For this table we calculated the electron affinity, mean nearest-neighbour distance and surface energy of 7 films with (110) faces, using LDA as implemented in CP2K.

```
crystal       crystal structure    film  electron affinity (eV)  mean nearest-neighbour distance (Å)  surface energy (J/m²)
ZnTe(110)           zinc blende  17.1 Å                     3.5                                2.586                  0.420
MgZnO2(110)              P4/mmm   4.3 Å                     3.6                                2.101                  1.038
PbS(110)              rock salt   8.3 Å                     3.7                                2.683                  0.452
GaP(110)            zinc blende   7.7 Å                     4.4                                2.316                  1.001
InAgSe2(110)              I-42d   8.6 Å                     4.7                                2.542                  0.431
InN(110)            zinc blende   8.9 Å                     5.1                                2.106                  1.632
BP(110)             zinc blende  19.2 Å                     5.3                                1.927                  2.412
```

If you sort by electron affinity, BP(110) comes out on top with 5.3 eV, while ZnTe(110) sits at the bottom with 3.5 eV. Crystals with a larger electron affinity tend to have a higher surface energy as well, though not in every case. An example that goes the other way: the electron affinity of InAgSe2(110) (4.7 eV) is larger than that of MgZnO2(110) (3.6 eV), and still InAgSe2(110) has a lower surface energy, 0.431 J/m² compared with 1.038 J/m².